In the table that follows, 14 crystals of two elements are listed together with their Debye temperature, shear modulus and elastic constant C13, as calculated with PBE in the unnamed plane-wave code.

| crystal | elastic Debye temperature (K) | shear modulus (GPa) | C13 (GPa) |
|---|---|---|---|
| SnO2 (P3_221) | 153.6 | 6.7 | 10 |
| Hf3Ru2 (P6_3/m) | 201.7 | 32.4 | 111 |
| Ca3Mg2 (P4/mbm) | 239.6 | 8.8 | 21 |
| TiO2 (P3_121) | 321.6 | 14.8 | 60 |
| CaCu5 (P6/mmm) | 337.2 | 40.9 | 66 |
| FeO (R-3m) | 460.8 | 52.8 | 158 |
| TaAl3 (I4/mmm) | 508.8 | 103.8 | 56 |
| CoO (R-3m) | 522.3 | 72.6 | 173 |
| MgO (P6_3mc) | 608.2 | 48.4 | 67 |
| NbC (NiAs type) | 619.2 | 134.7 | 177 |
| NbSi2 (P6_222) | 672.2 | 141.3 | 78 |
| HfB2 (P6/mmm) | 709.1 | 242.9 | 120 |
| Si3N4 (P6_3/m) | 933.5 | 119.9 | 105 |
| MgB2 (P6/mmm) | 1025.1 | 116.6 | 39 |

In general, a higher shear modulus is accompanied by a higher Debye temperature, although the relation is not strict. An exception is provided by NbSi2 and MgB2. The shear modulus is higher for NbSi2, at 141.3 GPa compared with 116.6 GPa, yet the Debye temperature of NbSi2 is lower, at 672.2 K compared with 1025.1 K. Of all entries, the Debye temperature of MgB2 is the highest, with 1025.1 K. The Debye temperature of SnO2 is the lowest, with 153.6 K.